Below are band gaps of 13 crystals that contain lead. None of the values is measured. They were computed in PySCF with HSE06. The structures were relaxed beforehand with rev-vdW-DF2. The formula determines the mean atomic mass. No calculation was involved.

\begin{tabular}{lrrr}
\hline
crystal & structure & mean atomic mass (u) & band gap (eV) \\
\hline
PbI2 & P6\_3mc & 153.7 & 2.839 \\
PbSe & Cmcm & 143.1 & 1.237 \\
PbSe & zinc blende & 143.1 & 0.890 \\
SnPbI4 & R-3m & 138.9 & 2.532 \\
Pb4Se3S & Pmm2 & 137.2 & 0.651 \\
PbBr2 & P6\_3mc & 122.3 & 3.405 \\
PbBr2 & Cmce & 122.3 & 3.213 \\
SnPbSeS & Pm & 109.2 & 1.197 \\
SnPb3O4 & I4mm & 100.5 & 1.383 \\
PbSnS2 & Pmn2\_1 & 97.5 & 1.523 \\
PbSnS2 & Pmc2\_1 & 97.5 & 1.323 \\
SnPbO3 & P4mm & 74.8 & 2.018 \\
PbZrO3 & P4mm & 69.3 & 3.224 \\
\hline
\end{tabular}

For band gap, PbBr2 (P6_3mc) leads with 3.405 eV. Pb4Se3S comes last with 0.651 eV. The band gap and the mean atomic mass show no clear relation in this table. Mean band gap: 0.994 eV for the 4 crystals that contain selenium, 2.384 eV for all others. By band gap, PbBr2 (Cmce) and PbZrO3 are almost equal, at 3.213 eV and 3.224 eV. By mean atomic mass, they are not, at 122.3 u and 69.3 u.